**Results for crystals that contain tantalum: Young's modulus and density**

The table lists Young's modulus and density for 11 crystals that contain tantalum. I calculated every value with PBE, running the unnamed code.

```
crystal        structure  Young's modulus (GPa)  density (g/cm³)
TaNbN             P4/nmm                 284.00           12.033
TaW3O8              P2/m                 353.57           10.417
Ba2ScTaO6         P4/mmm                 228.27            6.933
Zr2TaNbSi4          Pmmm                 167.23            6.973
ZrTa3C4           P2_1/m                 494.37           12.203
Ta4Co7Ge6          Im-3m                 229.15           11.308
Ta6CN2              P312                 386.54           15.281
TaFeSb      half-Heusler                 228.42           11.280
Ta2Mo3              Fmmm                 245.79           12.920
LuTaO4              C2/c                 180.75            9.543
TaNb2Ge6            C222                 257.92            9.010
```

Crystals with a higher density mostly have a higher Young's modulus as well, though not in every case. Against this, TaFeSb has a higher density than TaNb2Ge6 (11.280 g/cm³ against 9.010 g/cm³), while its Young's modulus is lower: 228.42 GPa against 257.92 GPa. The highest Young's modulus belongs to ZrTa3C4 (494.37 GPa), while Zr2TaNbSi4 has the lowest (167.23 GPa).

Compared with measurements, volumes from PBE are usually slightly too large, and the densities correspondingly slightly too small.